Results for point defects in crystals that contain carbon: outward shift of the neighbours, defect formation energy, gap between filled and empty levels and maximum shift of a host atom

We look at 8 point defects in crystals that contain carbon in this table. The outward shift of the neighbours, defect formation energy, gap between filled and empty levels and maximum shift of a host atom were calculated with PBE, using GPAW 26.7.0.

| crystal | crystal structure | defect | mean outward shift of neighbours (Å) | defect formation energy (eV) | gap between filled and empty levels (eV) | max. shift of a host atom (Å) |
|---|---|---|---|---|---|---|
| SiC | Imm2 | Si vacancy, +2.25% biaxial strain in the (110) plane, cell of 31 atoms | 0.22 | 7.4 | 0.00 | 0.2 |
| TiSiC2 | R3m | Ti vacancy, cell of 27 atoms | 0.07 | 7.4 | 0.00 | 0.2 |
| GeC7 | P-43m | Ge-on-C antisite (next to 3 C and 1 Ge), cell of 64 atoms | 0.25 | 5.2 | 1.61 | 0.3 |
| Al4C3 | C2/m | Al vacancy (site 2 of 2), +1.2% biaxial strain in the (11-20) plane, cell of 27 atoms | 0.18 | 4.5 | 0.00 | 0.3 |
| GeSiC2 | P-4m2 | Si-on-C antisite, cell of 32 atoms | 0.24 | 3.0 | 0.85 | 0.3 |
| Si5SnC6 | P3m1 | Si-on-C antisite (site 5 of 6), cell of 36 atoms | 0.24 | 2.3 | 0.79 | 0.3 |
| MnCO3 | R-3c | Mn vacancy, cell of 39 atoms | 0.25 | 1.9 | 0.00 | 0.3 |
| SnC | wurtzite | Sn-on-C antisite, cell of 36 atoms | 0.36 | 1.3 | 0.36 | 0.4 |

Crystals with a higher defect formation energy tend to have a smaller maximum shift of a host atom. The defect energies are for neutral defects, with atoms exchanged with the pure elements.